Here we look at 19 sheets that contain sulfur. For each one, the layer spacing and energy above the bulk were calculated with PBE+D3(BJ), using GPAW.

| crystal | form | layer spacing (Å) | energy above the bulk (J/m²) |
|---|---|---|---|
| In4Te3S3 | 2 layers | 9.5556 | 0.385 |
| HfSnSe2S2 | 3 layers | 5.9580 | 0.386 |
| Re3S4Cl | 2 layers | 7.9838 | 0.397 |
| TaInSe2S2 | 2 layers | 5.8597 | 0.400 |
| Hf2PS2Cl | 4 layers | 5.7497 | 0.413 |
| YBiSe2S | 2 layers | 9.4511 | 0.432 |
| ZrTiS6 | 2 layers | 8.7494 | 0.437 |
| NbSnS4 | 2 layers | 5.6348 | 0.437 |
| Hf3TiS8 | 2 layers | 5.7385 | 0.440 |
| Pd3P2S8 | 2 layers | 7.3264 | 0.448 |
| ScAuSeS | 2 layers | 6.3428 | 0.462 |
| Ta2NiS5 | 2 layers | 6.0396 | 0.489 |
| Ta3TeS5 | 2 layers | 6.2711 | 0.511 |
| MoS2 | 4 layers | 6.0133 | 0.552 |
| WMo2S6 | 2 layers | 6.0383 | 0.555 |
| Nb3MoS8 | 2 layers | 5.9126 | 0.601 |
| ReW2S6 | 2 layers | 6.0487 | 0.617 |
| NbTeS | 4 layers | 6.3644 | 0.644 |
| TaTeS | 2 layers | 6.3927 | 0.652 |

The energy above the bulk ranges from 0.385 J/m² for In4Te3S3 up to 0.652 J/m² for TaTeS. If you compare the energy above the bulk with the layer spacing, you will not find any clear pattern here. The energy above the bulk of YBiSe2S is 0.432 J/m², very close to the 0.437 J/m² of NbSnS4. Their layer spacing, on the other hand, is quite different, at 9.4511 Å and 5.6348 Å.